# Results table: electron affinity, ionisation energy and band gap of films with (010) faces that contain silicon

Below are 7 films with (010) faces that contain silicon with their electron affinity, ionisation energy and band gap, as calculated using VASP with HSEsol. Prior to the calculations, each structure was relaxed with PBE.

| crystal | crystal structure | film | electron affinity (eV) | ionisation energy (eV) | band gap (eV) |
|---|---|---|---|---|---|
| Sr2Si(010) | Pnma | 7.7 Å | 2.6 | 2.90 | 0.3 |
| SiGe(010) | Cm | 7.9 Å, H-capped | 3.3 | 5.08 | 1.8 |
| SiGeSn(010) | Cm | 8.4 Å, H-capped | 3.3 | 5.08 | 1.8 |
| Li4SiGeS6(010) | Cm | 5.9 Å | 3.1 | 6.53 | 3.5 |
| TiSiO4(010) | Pmn2_1 | 9.0 Å | 4.4 | 8.85 | 4.5 |
| SiGeO4(010) | Cmmm | 6.2 Å | 5.4 | 9.32 | 4.0 |
| SiO2(010) | Pna2_1 | 14.2 Å | 4.0 | 9.36 | 5.4 |

By and large, ionisation energy increases along with band gap across these crystals. Compare TiSiO4(010) with SiGeO4(010). The band gap of TiSiO4(010) is larger (4.5 eV against 4.0 eV), yet its ionisation energy (8.85 eV) is lower than that of SiGeO4(010) (9.32 eV).